### Crystals of space group P4/mmm: elastic constant C44, shear modulus and density of states near the Fermi level

This table gives 11 crystals of space group P4/mmm and their elastic constant C44, shear modulus and density of states near the Fermi level. All values come from PBEsol calculations run in Quantum ESPRESSO 7.5.

```json
[
  {"crystal": "Cd3BN3", "C44 (GPa)": 21.99, "shear modulus (GPa)": 31.4, "DOS within 0.2 eV of the Fermi level (states/eV per atom)": 0.1},
  {"crystal": "MgZr2BrN3", "C44 (GPa)": 26.88, "shear modulus (GPa)": 68.3, "DOS within 0.2 eV of the Fermi level (states/eV per atom)": 0.2},
  {"crystal": "AlCuPt2", "C44 (GPa)": 114.91, "shear modulus (GPa)": 95.0, "DOS within 0.2 eV of the Fermi level (states/eV per atom)": 0.2},
  {"crystal": "ZnPd", "C44 (GPa)": 92.52, "shear modulus (GPa)": 61.0, "DOS within 0.2 eV of the Fermi level (states/eV per atom)": 0.2},
  {"crystal": "ZnPt", "C44 (GPa)": 92.24, "shear modulus (GPa)": 75.4, "DOS within 0.2 eV of the Fermi level (states/eV per atom)": 0.2},
  {"crystal": "ZnNi", "C44 (GPa)": 124.89, "shear modulus (GPa)": 73.7, "DOS within 0.2 eV of the Fermi level (states/eV per atom)": 0.3},
  {"crystal": "Zr2HfTiN4", "C44 (GPa)": 129.79, "shear modulus (GPa)": 171.0, "DOS within 0.2 eV of the Fermi level (states/eV per atom)": 0.4},
  {"crystal": "Al4CoPtRu2", "C44 (GPa)": 117.49, "shear modulus (GPa)": 110.1, "DOS within 0.2 eV of the Fermi level (states/eV per atom)": 0.4},
  {"crystal": "Al4Co2NiPt", "C44 (GPa)": 121.47, "shear modulus (GPa)": 88.3, "DOS within 0.2 eV of the Fermi level (states/eV per atom)": 0.4},
  {"crystal": "TiRu6Mo", "C44 (GPa)": 183.38, "shear modulus (GPa)": 145.1, "DOS within 0.2 eV of the Fermi level (states/eV per atom)": 1.2},
  {"crystal": "TiNbRu6", "C44 (GPa)": 165.36, "shear modulus (GPa)": 130.0, "DOS within 0.2 eV of the Fermi level (states/eV per atom)": 1.2}
]
```

The elastic constant C44 ranges from 21.99 GPa for Cd3BN3 to 183.38 GPa for TiRu6Mo. The table shows a tendency. The higher the elastic constant C44, the higher the density of states near the Fermi level, in most cases. The tendency does not hold for ZnNi and Al4CoPtRu2. The elastic constant C44 of ZnNi is higher: 124.89 GPa against 117.49 GPa. But its density of states near the Fermi level is lower: 0.3 states/eV per atom against 0.4 states/eV per atom. The mean elastic constant C44 is 159.51 GPa for the 3 crystals that contain titanium. It is 89.05 GPa for the rest. The elastic constant C44 decreases steadily along the series ZnNi 124.89 GPa, ZnPd 92.52 GPa, ZnPt 92.24 GPa.